Band gaps in a set of crystals that contain boron

The band gaps shown for the following 10 crystals that contain boron were obtained by calculation, with HSE06 as the method and VASP 6.6.1 as the code. These calculations start from structures that had already been relaxed with rev-vdW-DF2. The mean atomic mass is not a result of the calculations. It follows directly from the formula.

| crystal | structure | band gap (eV) | mean atomic mass (u) |
|---|---|---|---|
| AlB2Sb3 | Fmm2 | 0.0 | 69.0 |
| BSb | Fmm2 | 0.0 | 66.3 |
| AlBAs2 | P-62m | 0.0 | 46.9 |
| BAs | Fmm2 | 0.4 | 42.9 |
| AlGaBN3 | P3m1 | 1.3 | 24.9 |
| InB7N8 | Cmm2 | 3.8 | 18.9 |
| AlBN2 | C2/m | 3.8 | 16.5 |
| BN | WC type | 0.0 | 12.4 |
| BN | wurtzite | 6.6 | 12.4 |
| BN | Fmm2 | 4.6 | 12.4 |

In most cases, a crystal whose mean atomic mass is higher has a smaller band gap. For AlGaBN3 and BN (WC type), the relation is reversed. The mean atomic mass of AlGaBN3 is higher (24.9 u against 12.4 u), but its band gap is larger (1.3 eV against 0.0 eV). The 6 crystals that contain nitrogen have a mean band gap of 3.3 eV, while the others have a mean of 0.1 eV.